How crystals of space group P-6m2 that contain carbon compare in lattice parameter a, density of states near the Fermi level and density

None of the numbers below were measured. The lattice parameter a, density of states near the Fermi level and density of these 12 crystals of space group P-6m2 that contain carbon were calculated with r2SCAN in the unnamed code. The mean atomic mass is not a calculated result. It follows directly from each crystal's formula.

```
crystal     a (Å)  DOS within 0.2 eV of the Fermi level (states/eV per atom)  density (g/cm³)  mean atomic mass (u)
Ti5C2N3    2.9458                                                      0.707              5.0                  30.5
Ca3VAs2C   3.7862                                                      0.506              3.5                  47.6
TiTaCN     2.9813                                                      0.490              9.9                  63.7
Nb5C2N3    2.9935                                                      0.424              7.9                  53.1
TaNb4C2N3  2.9921                                                      0.419              9.2                  61.9
Nb2CN      3.0357                                                      0.401              8.0                  53.0
NbAlWC     3.0537                                                      0.366              9.5                  78.9
ZrTaAlC    3.1797                                                      0.365              8.3                  77.8
Mo2SiC     2.9782                                                      0.351              7.7                  58.0
HfNb3C2N2  3.0804                                                      0.315              9.5                  63.7
W3Mo2C5    2.9117                                                      0.162             12.8                  80.3
VTl2CS     3.5391                                                      0.108              8.2                 100.8
```

Of all the crystals here, Ti5C2N3 has the highest density of states near the Fermi level (0.707 states/eV per atom) and VTl2CS the lowest (0.108 states/eV per atom). A higher density of states near the Fermi level mostly comes with a lower mean atomic mass. Compare TiTaCN with Nb2CN. TiTaCN has a higher density of states near the Fermi level, 0.490 states/eV per atom against 0.401 states/eV per atom, and still its mean atomic mass, at 63.7 u, is higher than that of Nb2CN, at 53.0 u. The 6 crystals that contain nitrogen have a mean density of states near the Fermi level of 0.459 states/eV per atom, compared with 0.310 states/eV per atom for the rest.